Computed work function, density of states near the Fermi level and mean nearest-neighbour distance for films with (101) faces

The table below gives the work function, density of states near the Fermi level and mean nearest-neighbour distance of 11 films with (101) faces. All values were obtained from PBE calculations carried out in CP2K.

```json
[
  {"crystal": "CoMo(101)", "crystal structure": "–", "film": "8 Å, Co at the surface", "work function (eV)": 5.08, "DOS within 0.2 eV of the Fermi level (states/eV per atom)": 1.294, "mean nearest-neighbour distance (Å)": 2.545},
  {"crystal": "CoIrMo2(101)", "crystal structure": "–", "film": "8 Å, Ir at the surface", "work function (eV)": 5.44, "DOS within 0.2 eV of the Fermi level (states/eV per atom)": 1.064, "mean nearest-neighbour distance (Å)": 2.580},
  {"crystal": "CoNiMo2(101)", "crystal structure": "–", "film": "8 Å, Ni at the surface", "work function (eV)": 4.91, "DOS within 0.2 eV of the Fermi level (states/eV per atom)": 0.904, "mean nearest-neighbour distance (Å)": 2.568},
  {"crystal": "NiW2(101)", "crystal structure": "I4/mmm", "film": "8.9 Å", "work function (eV)": 3.90, "DOS within 0.2 eV of the Fermi level (states/eV per atom)": 0.843, "mean nearest-neighbour distance (Å)": 2.547},
  {"crystal": "AlNi2Cu(101)", "crystal structure": "–", "film": "8 Å, Al at the surface", "work function (eV)": 4.87, "DOS within 0.2 eV of the Fermi level (states/eV per atom)": 0.711, "mean nearest-neighbour distance (Å)": 2.441},
  {"crystal": "Cu3SeO2(101)", "crystal structure": "–", "film": "8 Å, Se at the surface", "work function (eV)": 4.87, "DOS within 0.2 eV of the Fermi level (states/eV per atom)": 0.565, "mean nearest-neighbour distance (Å)": 2.003},
  {"crystal": "WSi2(101)", "crystal structure": "–", "film": "9 Å, Si at the surface", "work function (eV)": 5.06, "DOS within 0.2 eV of the Fermi level (states/eV per atom)": 0.441, "mean nearest-neighbour distance (Å)": 2.562},
  {"crystal": "W3Si4Ge2(101)", "crystal structure": "–", "film": "9 Å, Ge at the surface", "work function (eV)": 4.80, "DOS within 0.2 eV of the Fermi level (states/eV per atom)": 0.434, "mean nearest-neighbour distance (Å)": 2.585},
  {"crystal": "Hf3AlGe2(101)", "crystal structure": "–", "film": "8 Å, Al at the surface", "work function (eV)": 4.24, "DOS within 0.2 eV of the Fermi level (states/eV per atom)": 0.390, "mean nearest-neighbour distance (Å)": 2.709},
  {"crystal": "Pt2Si(101)", "crystal structure": "I4/mmm", "film": "9.8 Å", "work function (eV)": 5.09, "DOS within 0.2 eV of the Fermi level (states/eV per atom)": 0.307, "mean nearest-neighbour distance (Å)": 2.425},
  {"crystal": "CoPtSi4(101)", "crystal structure": "P4/mmm", "film": "9.6 Å", "work function (eV)": 4.97, "DOS within 0.2 eV of the Fermi level (states/eV per atom)": 0.217, "mean nearest-neighbour distance (Å)": 2.345}
]
```

The data show no consistent trend linking the mean nearest-neighbour distance to the work function. CoIrMo2(101) shows the largest work function (5.44 eV) and NiW2(101) the smallest (3.90 eV). Of the crystals in the table, 3 contain molybdenum. Their mean work function is 5.14 eV, whereas the remaining crystals average 4.72 eV. CoNiMo2(101) and Cu3SeO2(101) have almost the same work function (4.91 eV and 4.87 eV) but clearly different values of the mean nearest-neighbour distance (2.568 Å and 2.003 Å).